The band gaps of crystals that contain yttrium

None of the values in this table are measured. The band gaps of these 18 crystals that contain yttrium come from PBE calculations carried out in FLEUR MaX-R8.1. Before these calculations, the structures had been relaxed with r2SCAN, which is not the method used for the values here. Unlike the other columns, the mean atomic mass needs no calculation, since the formula alone fixes it.

| crystal | band gap (eV) | mean atomic mass (u) |
|---|---|---|
| YAl3N4 (Pmmm) | 1.615 | 28 |
| YScAl2N4 (Pmmm) | 0.772 | 30 |
| YSc2AlN4 (Pmm2) | 0.355 | 33 |
| Y3NbO7 (Cmmm) | 2.780 | 43 |
| Y2O3 (R-3c) | 4.530 | 45 |
| YSc2In2N5 (I4mm) | 0.649 | 48 |
| YSc2In2N5 (Cmmm) | 0.638 | 48 |
| YAlIn2N4 (Pmm2) | 0.253 | 50 |
| YP2 (P6/mmm) | 0.000 | 50 |
| YNbCS (R3m) | 0.000 | 56 |
| Lu2YAlN4 (R3m) | 0.201 | 65 |
| LaYGe4 (P6/mmm) | 0.000 | 86 |
| YTlS2 (R-3m) | 1.512 | 89 |
| Y2Te2O (P-6m2) | 0.578 | 90 |
| YCdGe (P6_3/mmc) | 0.000 | 91 |
| Y2SbTe2S (P-3m1) | 0.000 | 98 |
| YTaGa3Ag3 (P-4m2) | 0.000 | 100 |
| LaYCu2Sb4 (P4mm) | 0.000 | 105 |

- As a rule, the crystals with a higher mean atomic mass have a smaller band gap, though the rule is not strict.
- The tendency does not hold everywhere. Take Y2Te2O and YP2: Y2Te2O has the higher mean atomic mass, 90 u against 50 u, but its band gap of 0.578 eV is larger than the 0.000 eV of YP2.
- The 3 crystals that contain oxygen have a mean band gap of 2.629 eV. For the others the mean is 0.400 eV.

As a rule, band gaps from PBE are smaller than those found by measurement.